# Screening of crystals of space group P-3m1: density, mean nearest-neighbour distance and formation energy

Listed below are the density, mean nearest-neighbour distance and formation energy of 14 crystals of space group P-3m1, as obtained from calculations at the SevenNet-l3i5 level with SevenNet 0.13.0. The column for mean atomic mass is derived from the chemical formulae rather than from the calculations.

| crystal | density (g/cm³) | mean atomic mass (u) | mean nearest-neighbour distance (Å) | formation energy (eV/atom) |
|---|---|---|---|---|
| In2AuSb2 | 8.68 | 134 | 3.1599 | 0.08 |
| CoRu | 10.36 | 80 | 2.5387 | 0.06 |
| MnCrSb2 | 7.18 | 88 | 2.7367 | 0.00 |
| CoAgAs2 | 7.59 | 79 | 2.4693 | -0.11 |
| In3Ni2 | 8.42 | 92 | 2.6411 | -0.17 |
| Ni2Si3 | 5.47 | 40 | 2.3373 | -0.33 |
| Ti3Cr3Al2C4 | 4.77 | 33 | 2.1466 | -0.47 |
| Ga3InCu4O8 | 6.08 | 44 | 1.9114 | -1.25 |
| Hf2CrN3 | 11.72 | 75 | 2.1745 | -1.33 |
| SiCO4 | 2.04 | 17 | 1.4662 | -1.35 |
| La2Te2S | 5.18 | 113 | 3.1089 | -1.67 |
| K2NaCl3 | 1.98 | 35 | 3.0424 | -1.94 |
| Ba3CaNb2O9 | 5.64 | 52 | 2.2078 | -2.90 |
| BaSr2HfTi2O9 | 6.15 | 49 | 2.1602 | -3.20 |

The mean nearest-neighbour distance ranges from 1.4662 Å for SiCO4 to 3.1599 Å for In2AuSb2. Crystals with a larger mean nearest-neighbour distance tend to have a higher mean atomic mass as well, although the trend is not without exceptions. An exception is K2NaCl3. Its mean nearest-neighbour distance (3.0424 Å) is larger than that of Hf2CrN3 (2.1745 Å), yet its mean atomic mass, 35 u, is lower than the 75 u of Hf2CrN3.